Calculated energy above the bulk, band gap and effective hole mass of sheets that contain selenium

For 8 sheets that contain selenium we calculated the energy above the bulk, band gap and effective hole mass with rVV10, using VASP. The results are collected in the table below.

```
crystal,form,energy above the bulk (J/m²),band gap (eV),hole mass (mₑ)
PbSeO3,2 layers,0.964,3.029,3.34
Th2SeS5,2 layers,0.335,1.399,0.84
Al2Se5,2 layers,0.350,1.275,0.69
MoSe2,single layer,0.456,1.397,0.67
MgPSe3,3 layers,0.340,1.889,0.58
Ge2SeS,3 layers,0.533,1.105,0.58
HfIn2Se3,2 layers,0.525,0.297,0.50
AsSe2,2 layers,0.431,1.113,0.31
```

A larger effective hole mass is, on the whole, accompanied by a larger band gap. The comparison of Al2Se5 with MgPSe3 runs counter to this trend. Although Al2Se5 has the larger effective hole mass of the two (0.69 mₑ against 0.58 mₑ), its band gap is smaller (1.275 eV against 1.889 eV).